For 7 crystals that contain cobalt, the following table gives the degree of spin polarisation near the Fermi level, net spin moment per atom and Fermi velocity. These values come from calculations with r2SCAN-L, carried out in VASP 6.6.1. The structures used here were not relaxed with the same method but had been relaxed beforehand with PBEsol. The mean atomic mass requires no calculation of the crystal at all, since it follows from the formula.

```
crystal	structure	degree of spin polarisation (%)	net moment per atom (μB)	mean atomic mass (u)	mean Fermi velocity (×10⁵ m/s)
FeCo2Pd	P4/mmm	66	1.6	70	3.83
CoAg	R-3m	57	0.9	83	4.75
FeCo2Ni	P4/mmm	63	1.6	58	3.70
CoNi2	P-3m1	74	1.0	59	3.25
FeCo2Pt	P4/mmm	60	1.6	92	3.73
FeCoPdPt	Pmmm	39	1.4	104	4.41
CoPdPtRu	Pmmm	19	0.9	115	3.22
```

The degree of spin polarisation near the Fermi level ranges from 19 % for CoPdPtRu up to 74 % for CoNi2, so these two crystals mark the lowest and the highest degree of spin polarisation near the Fermi level in the table. The table suggests that the mean atomic mass runs against the degree of spin polarisation near the Fermi level, so that a higher degree of spin polarisation near the Fermi level generally goes along with a lower mean atomic mass. A counterexample is provided by FeCo2Pd, whose degree of spin polarisation near the Fermi level of 66 % is higher than the 63 % of FeCo2Ni, while its mean atomic mass (70 u) is nevertheless higher than the 58 u of FeCo2Ni. Averaged over the 3 crystals that contain platinum, the degree of spin polarisation near the Fermi level comes to 39 %. The remaining crystals give a mean of 65 %.